Films with (101) faces: surface energy and mean nearest-neighbour distance

The following table contains calculated values of the surface energy and mean nearest-neighbour distance for 12 films with (101) faces. The calculations were carried out in UPET with PET-MAD-S 1.6.

```
crystal        crystal structure    film  surface energy (J/m²)  mean nearest-neighbour distance (Å)
WMoSi4(101)               P4/mmm   8.9 Å                  2.374                               2.5482
CaCdF4(101)               P4/mmm   6.4 Å                  0.503                               2.3126
CuO(101)                P4_2/mmc  10.1 Å                  0.814                               1.8671
KAlTe2(101)               I4/mcm   5.3 Å                  0.145                               2.8843
SrCo2Ge2(101)             I4/mmm   7.5 Å                  1.299                               2.4011
Al2Cu(101)                I4/mcm   7.5 Å                  1.246                               2.4781
BaZn2P2(101)              I4/mmm   3.8 Å                  0.678                               2.4865
Al3CuRu2(101)             P4/mmm  11.4 Å                  2.666                               2.4945
ZrO2(101)               P4_2/nmc  11.8 Å                  1.268                               2.0623
BaZn2As2(101)             I4/mmm   7.8 Å                  0.625                               2.6338
Zr2Ir(101)                I4/mcm  10.6 Å                  1.915                               2.6774
Al3Ru2(101)               I4/mmm   9.0 Å                  2.728                               2.4948
```

No consistent connection is found between the surface energy and the mean nearest-neighbour distance of the crystals listed. In this set, the mean nearest-neighbour distance is largest for KAlTe2(101) and smallest for CuO(101), with values of 2.8843 Å and 1.8671 Å.